Table: isotopically pure lattice thermal conductivity at 300 K and maximum zone-centre phonon frequency without LO shift for crystals that contain selenium

Here we have 7 crystals that contain selenium. For each one the table gives the isotopically pure lattice thermal conductivity at 300 K and maximum zone-centre phonon frequency without LO shift. These are calculated values, from PBEsol runs in VASP.

\begin{tabular}{lrr}
\hline
crystal & lattice thermal conductivity at 300 K, single isotopes (W/(m K)) & max. phonon at Γ, no LO shift (cm⁻¹) \\
\hline
RbBiSe2 (R-3m) & 1.6 & 155 \\
KLaSe2 (R-3m) & 3.6 & 169 \\
Ba3SeS2 (P-3m1) & 4.1 & 227 \\
Cd2SeS (P-4m2) & 9.4 & 251 \\
Mg2TeSe (P3m1) & 8.3 & 292 \\
Mg2CdSeS2 (Cmc2\_1) & 6.0 & 343 \\
La2SeO2 (P-3m1) & 10.6 & 387 \\
\hline
\end{tabular}

Which crystal has the highest maximum zone-centre phonon frequency without LO shift? It is La2SeO2, at 387 cm⁻¹. The lowest belongs to RbBiSe2, at 155 cm⁻¹. The maximum zone-centre phonon frequency without LO shift and the isotopically pure lattice thermal conductivity at 300 K tend to rise together in this table. A crystal with a higher maximum zone-centre phonon frequency without LO shift will most often have a higher isotopically pure lattice thermal conductivity at 300 K. A few may break the pattern. Not every pair follows the trend. For Mg2CdSeS2 the maximum zone-centre phonon frequency without LO shift is 343 cm⁻¹ and the isotopically pure lattice thermal conductivity at 300 K is 6.0 W/(m K). For Cd2SeS they are 251 cm⁻¹ and 9.4 W/(m K). So Mg2CdSeS2 has the higher maximum zone-centre phonon frequency without LO shift, but its isotopically pure lattice thermal conductivity at 300 K is lower.